### Computed density, formation energy and mean nearest-neighbour distance of crystals of space group P31c

We run SevenNet with SevenNet-l3i5 on 7 crystals of space group P31c and report their calculated density, formation energy and mean nearest-neighbour distance in the table.

```json
[
  {"crystal": "Ge3N4", "density (g/cm³)": 5.09, "formation energy (eV/atom)": -0.091, "mean nearest-neighbour distance (Å)": 1.8494},
  {"crystal": "Ge3P4", "density (g/cm³)": 3.66, "formation energy (eV/atom)": 0.124, "mean nearest-neighbour distance (Å)": 2.3507},
  {"crystal": "Sn3N4", "density (g/cm³)": 5.58, "formation energy (eV/atom)": 0.266, "mean nearest-neighbour distance (Å)": 2.0534},
  {"crystal": "Si3N4", "density (g/cm³)": 3.12, "formation energy (eV/atom)": -1.135, "mean nearest-neighbour distance (Å)": 1.7395},
  {"crystal": "Ge3As4", "density (g/cm³)": 4.86, "formation energy (eV/atom)": 0.085, "mean nearest-neighbour distance (Å)": 2.4782},
  {"crystal": "Na2LiGa3Se3S3", "density (g/cm³)": 4.08, "formation energy (eV/atom)": -0.771, "mean nearest-neighbour distance (Å)": 2.6149},
  {"crystal": "Ge3Sb4", "density (g/cm³)": 5.25, "formation energy (eV/atom)": 0.178, "mean nearest-neighbour distance (Å)": 2.7011}
]
```

The table places Sn3N4 at the top in formation energy, with 0.266 eV/atom, and Si3N4 at the bottom, with -1.135 eV/atom. Crystals with a higher density mostly have a higher formation energy as well.

One exception involves Ge3N4 and Ge3P4. The density of Ge3N4 is higher (5.09 g/cm³ against 3.66 g/cm³), but its formation energy is lower (-0.091 eV/atom against 0.124 eV/atom). Splitting the table, we find a mean formation energy of 0.074 eV/atom for the 4 crystals that contain germanium and of -0.547 eV/atom for all others.